Calculated defect formation energy and outward shift of the neighbours of point defects in crystals that contain molybdenum

For 11 point defects in crystals that contain molybdenum I ran rev-vdW-DF2 calculations in VASP. The table shows the resulting defect formation energy and outward shift of the neighbours.

```
crystal     crystal structure                                                                  defect  defect formation energy (eV)  mean outward shift of neighbours (Å)
MoSe2                P6_3/mmc  Mo vacancy, +3.6% biaxial strain in the (0001) plane, cell of 23 atoms                         4.968                                   0.0
Mo2TeSe3                 P3m1                    Mo vacancy (next to 3 Se and 3 Te), cell of 23 atoms                         3.636                                  −0.1
Mo4Te7Se                 P3m1                              Mo vacancy (site 4 of 4), cell of 35 atoms                         3.344                                  −0.1
Mo4Te7S                  P3m1                              Mo vacancy (site 4 of 4), cell of 35 atoms                         3.333                                   0.1
W3MoTe3Se5               P3m1                        Te-on-W antisite (site 2 of 3), cell of 36 atoms                         3.234                                   0.3
WMo3Te8                  Pmm2                              Mo vacancy (site 2 of 3), cell of 23 atoms                         3.034                                  −0.1
NbMoSe3S                 P3m1                                             S vacancy, cell of 23 atoms                         3.011                                   0.2
TaMoTeSe3                P3m1                                     Mo-on-Te antisite, cell of 24 atoms                         2.305                                  −0.1
ReWMo2S8                 Pmm2                     S vacancy (next to 1 Mo and 2 Re), cell of 23 atoms                         1.598                                  −0.1
WMoO6                      Pm                                      Mo-on-W antisite, cell of 32 atoms                         0.569                                   0.0
CrMoSe2S2                P3m1                       Se-on-S antisite (next to 3 Cr), cell of 24 atoms                         0.401                                   0.0
```

The defect formation energy ranges from 0.401 eV for the Se-on-S antisite in CrMoSe2S2 up to 4.968 eV for the Mo vacancy in MoSe2. The defect formation energy tells you little about the outward shift of the neighbours in this table. I don't see a consistent pattern. The Mo vacancy in WMo3Te8 and the S vacancy in NbMoSe3S have nearly the same defect formation energy (3.034 eV and 3.011 eV), but their outward shift of the neighbours differs clearly: −0.1 Å against 0.2 Å.

I treated the defects as neutral and took the pure elements as the reference for exchanged atoms.